We calculated the density of states near the Fermi level and maximum atomic spin moment of 8 point defects in crystals that contain oxygen with r2SCAN, using VASP 6.6.1. The results are summarized in the table. Structural relaxation was done beforehand, with PBEsol.

| crystal | crystal structure | defect | DOS within 0.4 eV of the Fermi level (states/eV per atom) | max. spin moment of an atom (μB) |
|---|---|---|---|---|
| CoO | R-3m | Co vacancy, cell of 27 atoms | 0.4 | 2.596 |
| Al2NiO4 | spinel | Au-doped, cell of 28 atoms | 0.3 | 1.782 |
| SrNi4O8 | R-3m | F-doped, cell of 26 atoms | 0.4 | 1.490 |
| TiVO4 | Cmmm | H interstitial, cell of 25 atoms | 0.3 | 1.194 |
| Mg2VO4 | spinel | Ag-doped, cell of 28 atoms | 0.3 | 0.918 |
| NiAg2O2 | R-3m | 7.14% N | 0.3 | 0.914 |
| ZrRuPb2O6 | I4mm | 16.7% N | 0.3 | 0.575 |
| HfTiV2O8 | Cmm2 | V vacancy (site 1 of 2), cell of 23 atoms | 0.2 | 0.170 |

The maximum atomic spin moment ranges from 0.170 μB for the V vacancy in HfTiV2O8 to 2.596 μB for the Co vacancy in CoO. In most cases, a crystal whose density of states near the Fermi level is higher also has a larger maximum atomic spin moment. One exception is F-doped SrNi4O8. Its density of states near the Fermi level of 0.4 states/eV per atom is higher than the 0.3 states/eV per atom of Au-doped Al2NiO4, but its maximum atomic spin moment, 1.490 μB, is smaller than that of Au-doped Al2NiO4, 1.782 μB. On average, the maximum atomic spin moment is 0.761 μB for the 3 crystals that contain vanadium, and 1.471 μB for the rest.